A table of mean nearest-neighbour distance, density and formation energy for crystals that contain iron

This table gives calculated mean nearest-neighbour distance, density and formation energy for 18 crystals that contain iron. The calculations used PBEsol and were run in VASP 6.6.1.

```json
[
  {"crystal": "Ba2FeSnO6 (Cmmm)", "mean nearest-neighbour distance (Å)": 2.12, "density (g/cm³)": 6.9, "formation energy (eV/atom)": -2.13},
  {"crystal": "Ti2Fe4SnC (P4/mmm)", "mean nearest-neighbour distance (Å)": 2.42, "density (g/cm³)": 8.2, "formation energy (eV/atom)": 0.14},
  {"crystal": "Fe7Co (P2/m)", "mean nearest-neighbour distance (Å)": 2.42, "density (g/cm³)": 8.6, "formation energy (eV/atom)": 0.00},
  {"crystal": "FeB4 (Pnnm)", "mean nearest-neighbour distance (Å)": 1.76, "density (g/cm³)": 4.7, "formation energy (eV/atom)": -0.23},
  {"crystal": "LaFe2Ge2 (I4/mmm)", "mean nearest-neighbour distance (Å)": 2.50, "density (g/cm³)": 7.9, "formation energy (eV/atom)": -0.52},
  {"crystal": "Ga3Fe3N4Cl4 (Imm2)", "mean nearest-neighbour distance (Å)": 2.04, "density (g/cm³)": 4.7, "formation energy (eV/atom)": -0.28},
  {"crystal": "Fe3RuW2 (Ama2)", "mean nearest-neighbour distance (Å)": 2.45, "density (g/cm³)": 14.1, "formation energy (eV/atom)": 0.01},
  {"crystal": "Mn2FeTe3 (R-3c)", "mean nearest-neighbour distance (Å)": 2.63, "density (g/cm³)": 8.0, "formation energy (eV/atom)": 0.01},
  {"crystal": "YFe2Si2 (I4/mmm)", "mean nearest-neighbour distance (Å)": 2.40, "density (g/cm³)": 5.9, "formation energy (eV/atom)": -0.76},
  {"crystal": "Fe4CoNi3 (I4/mmm)", "mean nearest-neighbour distance (Å)": 2.47, "density (g/cm³)": 8.9, "formation energy (eV/atom)": -0.02},
  {"crystal": "FeMoB (P-62m)", "mean nearest-neighbour distance (Å)": 2.22, "density (g/cm³)": 8.9, "formation energy (eV/atom)": -0.44},
  {"crystal": "LaFe4Sb12 (Im-3)", "mean nearest-neighbour distance (Å)": 2.57, "density (g/cm³)": 8.2, "formation energy (eV/atom)": -0.29},
  {"crystal": "MnFePdPt (Cmmm)", "mean nearest-neighbour distance (Å)": 2.60, "density (g/cm³)": 12.4, "formation energy (eV/atom)": -0.03},
  {"crystal": "CdFeC2O6 (R-3)", "mean nearest-neighbour distance (Å)": 1.48, "density (g/cm³)": 4.6, "formation energy (eV/atom)": -1.32},
  {"crystal": "MnFeCo3Pd3 (P4mm)", "mean nearest-neighbour distance (Å)": 2.51, "density (g/cm³)": 10.1, "formation energy (eV/atom)": 0.01},
  {"crystal": "FeCuSi2 (Pmn2_1)", "mean nearest-neighbour distance (Å)": 2.29, "density (g/cm³)": 6.0, "formation energy (eV/atom)": -0.27},
  {"crystal": "FeCo8Se4S4 (I4/mmm)", "mean nearest-neighbour distance (Å)": 2.20, "density (g/cm³)": 6.7, "formation energy (eV/atom)": -0.44},
  {"crystal": "Fe6NiPt (P4/mmm)", "mean nearest-neighbour distance (Å)": 2.47, "density (g/cm³)": 10.4, "formation energy (eV/atom)": 0.01}
]
```

Mn2FeTe3 has the largest mean nearest-neighbour distance in the table, at 2.63 Å. CdFeC2O6 has the smallest mean nearest-neighbour distance, at 1.48 Å. The density mostly goes up with the mean nearest-neighbour distance.

Compare Mn2FeTe3 and Fe3RuW2. The mean nearest-neighbour distance is 2.63 Å for Mn2FeTe3 and 2.45 Å for Fe3RuW2, so Mn2FeTe3 has the larger mean nearest-neighbour distance. Still, its density of 8.0 g/cm³ is lower than the 14.1 g/cm³ of Fe3RuW2. The mean nearest-neighbour distance of LaFe4Sb12 (2.57 Å) is close to that of MnFePdPt (2.60 Å). Their density, however, differs clearly, at 8.2 g/cm³ against 12.4 g/cm³.